# Calculated mean nearest-neighbour distance and density of crystals of space group P4/mmm

Using VASP at the r2SCAN level, we obtain the mean nearest-neighbour distance and density for 7 crystals of space group P4/mmm. The table below summarizes them. The formula of each crystal fixes its mean atomic mass, so this column is not a computed result.

\begin{tabular}{lrrr}
\hline
crystal & mean nearest-neighbour distance (Å) & density (g/cm³) & mean atomic mass (u) \\
\hline
AlPbAsSe & 2.86 & 6.742 & 97 \\
Mg2AgAu & 2.84 & 8.332 & 88 \\
CaPd2As2 & 2.68 & 6.960 & 81 \\
GaCu & 2.66 & 8.224 & 67 \\
Al4CoNi & 2.43 & 4.216 & 38 \\
TaP4 & 2.29 & 6.078 & 61 \\
BaTi2PbO6 & 2.14 & 7.153 & 54 \\
\hline
\end{tabular}

As a rule, though not without exception, the crystals with the larger mean nearest-neighbour distance also show the higher mean atomic mass. Compare Al4CoNi with TaP4. The mean nearest-neighbour distance of Al4CoNi is larger (2.43 Å against 2.29 Å), while its mean atomic mass is lower (38 u against 61 u). AlPbAsSe shows the largest mean nearest-neighbour distance in the table (2.86 Å), while BaTi2PbO6 shows the smallest (2.14 Å).